To get a feel for how such data can be read, we start from a table of 9 crystals that contain nickel. Their c-axis Drude plasma energy and Debye temperature were calculated with PBE in VASP 6.6.1.

```
crystal   structure  c-axis Drude plasma energy (eV)  elastic Debye temperature (K)
BeNi      CsCl type                             6.53                            611
Al3NiCu        P3m1                             4.95                            562
Al3Ni2Rh     P4/mmm                             5.72                            498
AlNi           R-3m                             5.60                            470
Al3NiCu2      P-3m1                             6.32                            425
CoNiPd         P3m1                             5.40                            411
AlNiCu         P3m1                             6.70                            403
NiIr         P4/mmm                             6.64                            402
NiPd          P-3m1                             5.30                            313
```

Reading down the column, we find that the Debye temperature is highest for BeNi, at 611 K, and lowest for NiPd, at 313 K. Sorting the table by c-axis Drude plasma energy leaves the values of Debye temperature in no recognisable order, so the two appear unrelated in this set.